## Densities of states near the Fermi level of crystals of two elements

Using FLEUR and PBEsol, the densities of states near the Fermi level were calculated for 21 crystals of two elements, as listed in the table below. The mean atomic mass in the table is not a calculated result. It follows directly from the formula.

```
crystal	structure	DOS within 0.2 eV of the Fermi level (states/eV per atom)	mean atomic mass (u)
HfRu	CsCl type	0.214	140
Ag5Sn	C2	0.273	110
InAu3	Pmmn	0.308	176
LiAl3	Cu3Au type	0.327	22
In3Ni2	P-3m1	0.337	92
TaP	NiAs type	0.341	106
MoP	WC type	0.386	63
TiO	NiAs type	0.410	32
VSi2	Fddd	0.490	36
Zn4Ni3	C2/m	0.526	63
MnB	Pnma	0.600	33
Ca2P	R-3m	0.622	37
Gd2C	R-3m	0.710	109
Sr2Hg	I4/mmm	0.787	125
RhMo	R-3m	0.891	99
Fe3B	Cmcm	0.930	45
Ru2Mo	CdI2 type	0.978	99
Ru3Mo5	C2/m	1.006	98
CoF3	ReO3 type	1.042	29
Sc3Al	Cu3Au type	1.364	40
NiPt	R-3m	1.480	127
```

No clear link between the mean atomic mass and the density of states near the Fermi level shows up in these results.